### Calculated values: maximum shift of a host atom and gap between filled and empty levels of point defects in crystals that contain titanium

For 9 point defects in crystals that contain titanium, the maximum shift of a host atom and gap between filled and empty levels given below were calculated with PBEsol using VASP 6.6.1.

| crystal | crystal structure | defect | max. shift of a host atom (Å) | gap between filled and empty levels (eV) |
|---|---|---|---|---|
| TiO2 | Fd-3m | O vacancy, cell of 23 atoms | 0.151 | 0.6 |
| Ti2MnSnO6 | R3 | Mn-on-Sn antisite, cell of 40 atoms | 0.294 | 1.0 |
| TiCoCuO4 | Imma | Co-on-Ti antisite, cell of 28 atoms | 0.099 | 0.0 |
| TiSnPb2O6 | P4mm | Li interstitial, cell of 31 atoms | 0.568 | 0.0 |
| Mg2TiGeO6 | R3 | Ti-on-Mg antisite (site 1 of 2), cell of 40 atoms | 0.087 | 0.0 |
| TiZn | CsCl type | Zn vacancy, cell of 31 atoms | 0.130 | 0.0 |
| ZrHf2TiO8 | P-42m | O interstitial, cell of 25 atoms | 0.651 | 3.1 |
| HfTi4Pb5O15 | Cm | Ti vacancy (site 2 of 4), cell of 24 atoms | 1.254 | 1.1 |
| Zr3TiO8 | Immm | Ti-on-Zr antisite (site 1 of 2), cell of 36 atoms | 0.162 | 2.5 |

The Ti vacancy in HfTi4Pb5O15 shows the largest maximum shift of a host atom in the table (1.254 Å), while the Ti-on-Mg antisite in Mg2TiGeO6 shows the smallest maximum shift of a host atom (0.087 Å). Crystals with a larger gap between filled and empty levels generally have a larger maximum shift of a host atom as well. The O vacancy in TiO2 has a larger gap between filled and empty levels than the Li interstitial in TiSnPb2O6 (0.6 eV against 0.0 eV), yet its maximum shift of a host atom is smaller, at 0.151 Å against 0.568 Å.